SevenNet-0 calculations in SevenNet 0.13.0 give the volume per atom and elastic constant C11 shown below for 7 crystals of three elements.

| crystal | volume per atom (Å³) | C11 (GPa) |
|---|---|---|
| AlInHg (half-Heusler) | 25.61 | 37.19 |
| Ca2TeO (R-3m) | 22.88 | 56.93 |
| In2TeN (R-3m) | 21.38 | 58.03 |
| NaAlPt3 (P6/mmm) | 17.51 | 219.50 |
| MnCuS2 (R-3m) | 15.18 | 96.36 |
| Zn3GeO4 (P3m1) | 13.31 | 126.81 |
| TiW3C2 (P6_3/mmc) | 12.78 | 210.37 |

Crystals whose elastic constant C11 is higher tend to have a smaller volume per atom. An exception: NaAlPt3 has the higher elastic constant C11 (219.50 GPa against 126.81 GPa for Zn3GeO4) but a larger volume per atom (17.51 Å³ against 13.31 Å³).